The table lists volume per atom, density of states near the Fermi level and formation energy for 10 crystals of space group Cmcm, calculated with PBEsol in VASP 6.6.1.

| crystal | volume per atom (Å³) | DOS within 0.2 eV of the Fermi level (states/eV per atom) | formation energy (eV/atom) |
|---|---|---|---|
| MgTiH3 | 8.8 | 0.34 | -0.2504 |
| MgZrH3 | 10.3 | 0.27 | -0.3058 |
| CsSi | 36.3 | 0.62 | 0.0494 |
| Ta3GeN | 14.1 | 0.44 | -0.7430 |
| MgHfH3 | 10.0 | 0.24 | -0.2405 |
| CsGe | 38.1 | 0.63 | -0.1168 |
| TaCu | 14.6 | 0.71 | 0.1081 |
| Pt2W | 15.0 | 0.42 | -0.3654 |
| LiBi2 | 26.7 | 0.41 | -0.2035 |
| CoHS2 | 13.4 | 0.25 | -0.3347 |

TaCu has the highest density of states near the Fermi level in the table, 0.71 states/eV per atom. The lowest density of states near the Fermi level, 0.24 states/eV per atom, belongs to MgHfH3. Crystals with a larger volume per atom mostly have a higher density of states near the Fermi level.

The trend does not hold for CsSi and TaCu. With 36.3 Å³ against 14.6 Å³, the volume per atom of CsSi is larger, while its density of states near the Fermi level, 0.62 states/eV per atom against 0.71 states/eV per atom, is lower. The mean density of states near the Fermi level is 0.28 states/eV per atom for the 4 crystals that contain hydrogen and 0.54 states/eV per atom for the remainder.